# Calculated minimum optical phonon frequency, volume per atom and formation energy of crystals of two elements

For 12 crystals of two elements, the table lists the minimum optical phonon frequency, volume per atom and formation energy as computed with GAM. I ran all calculations in VASP 6.6.1.

```json
[
  {"crystal": "Y2O3", "structure": "P-3m1", "min. optical phonon at Γ (cm⁻¹)": 128.71, "volume per atom (Å³)": 14.01, "formation energy (eV/atom)": -3.08},
  {"crystal": "Sc2S3", "structure": "C2/m", "min. optical phonon at Γ (cm⁻¹)": 68.94, "volume per atom (Å³)": 21.87, "formation energy (eV/atom)": -1.47},
  {"crystal": "Sc2Se3", "structure": "C2/m", "min. optical phonon at Γ (cm⁻¹)": 53.42, "volume per atom (Å³)": 25.65, "formation energy (eV/atom)": -1.19},
  {"crystal": "RuO2", "structure": "rutile", "min. optical phonon at Γ (cm⁻¹)": 172.23, "volume per atom (Å³)": 10.89, "formation energy (eV/atom)": -0.69},
  {"crystal": "TaPt2", "structure": "I4/mmm", "min. optical phonon at Γ (cm⁻¹)": 135.03, "volume per atom (Å³)": 16.41, "formation energy (eV/atom)": -0.57},
  {"crystal": "NbPt2", "structure": "I4/mmm", "min. optical phonon at Γ (cm⁻¹)": 130.14, "volume per atom (Å³)": 16.51, "formation energy (eV/atom)": -0.52},
  {"crystal": "NiSi2", "structure": "fluorite", "min. optical phonon at Γ (cm⁻¹)": 367.04, "volume per atom (Å³)": 12.59, "formation energy (eV/atom)": -0.51},
  {"crystal": "PtSi2", "structure": "fluorite", "min. optical phonon at Γ (cm⁻¹)": 284.10, "volume per atom (Å³)": 15.59, "formation energy (eV/atom)": -0.38},
  {"crystal": "Pt2Mo", "structure": "I4/mmm", "min. optical phonon at Γ (cm⁻¹)": 140.63, "volume per atom (Å³)": 15.73, "formation energy (eV/atom)": -0.08},
  {"crystal": "Pt2W", "structure": "I4/mmm", "min. optical phonon at Γ (cm⁻¹)": 124.25, "volume per atom (Å³)": 15.65, "formation energy (eV/atom)": -0.04},
  {"crystal": "RuS2", "structure": "rutile", "min. optical phonon at Γ (cm⁻¹)": 32.61, "volume per atom (Å³)": 17.66, "formation energy (eV/atom)": 0.07},
  {"crystal": "RuSe2", "structure": "rutile", "min. optical phonon at Γ (cm⁻¹)": -35.31, "volume per atom (Å³)": 21.27, "formation energy (eV/atom)": 0.16}
]
```

As a rule, though not without exceptions, the crystals with a higher minimum optical phonon frequency are those whose volume per atom is smaller. Compare Pt2Mo and Y2O3. The minimum optical phonon frequency of Pt2Mo is higher (140.63 cm⁻¹ against 128.71 cm⁻¹), but its volume per atom is larger (15.73 Å³ against 14.01 Å³), contrary to the tendency. In terms of minimum optical phonon frequency, NiSi2 (367.04 cm⁻¹) and RuSe2 (-35.31 cm⁻¹) mark the two ends of the set. I report imaginary phonon frequencies in this table as negative numbers. Any such value means that the structure is not stable in the given form.